# Germanium vacancies: maximum shift of a host atom and outward shift of the neighbours

The table lists the maximum shift of a host atom and outward shift of the neighbours of 11 germanium vacancies, all calculated with Tersoff in LAMMPS.

| crystal | crystal structure | defect | max. shift of a host atom (Å) | mean outward shift of neighbours (Å) |
|---|---|---|---|---|
| SiGe3 | P2_1/m | Ge vacancy (site 3 of 3), cell of 31 atoms | 0.11 | 0.087 |
| SiGe5 | Imm2 | Ge vacancy (next to 4 Ge), cell of 29 atoms | 0.13 | 0.120 |
| Si13Ge3 | Cm | Ge vacancy (next to 3 Ge and 1 Si), cell of 31 atoms | 0.19 | 0.089 |
| Si7Ge | P-43m | Ge vacancy, cell of 31 atoms | 0.20 | 0.205 |
| SiGe7 | Pmm2 | Ge vacancy (site 5 of 5), cell of 31 atoms | 0.21 | 0.162 |
| Si11Ge3 | Cm | Ge vacancy (site 1 of 3), cell of 55 atoms | 0.23 | 0.179 |
| Si3Ge | Pmn2_1 | Ge vacancy, cell of 31 atoms | 0.59 | -0.128 |
| SiGe | Imm2 | Ge vacancy, +1.2% biaxial strain in the (110) plane, cell of 31 atoms | 0.60 | -0.123 |
| Si7Ge5 | Cm | Ge vacancy (site 2 of 5), cell of 35 atoms | 0.64 | -0.131 |
| Si3Ge7 | Imm2 | Ge vacancy (site 2 of 4), cell of 29 atoms | 2.48 | -0.626 |
| SiGe6 | R-3m | Ge vacancy (site 5 of 6), cell of 55 atoms | 2.57 | -0.635 |

The largest maximum shift of a host atom in the table belongs to the Ge vacancy in SiGe6 (2.57 Å), the smallest to the Ge vacancy in SiGe3 (0.11 Å). Where the maximum shift of a host atom is larger, the outward shift of the neighbours is usually smaller. An exception is the Ge vacancy in Si11Ge3 against the Ge vacancy in SiGe3: the Ge vacancy in Si11Ge3 has the larger maximum shift of a host atom of the two (0.23 Å against 0.11 Å), yet its outward shift of the neighbours of 0.179 Å is larger than that of the Ge vacancy in SiGe3 (0.087 Å).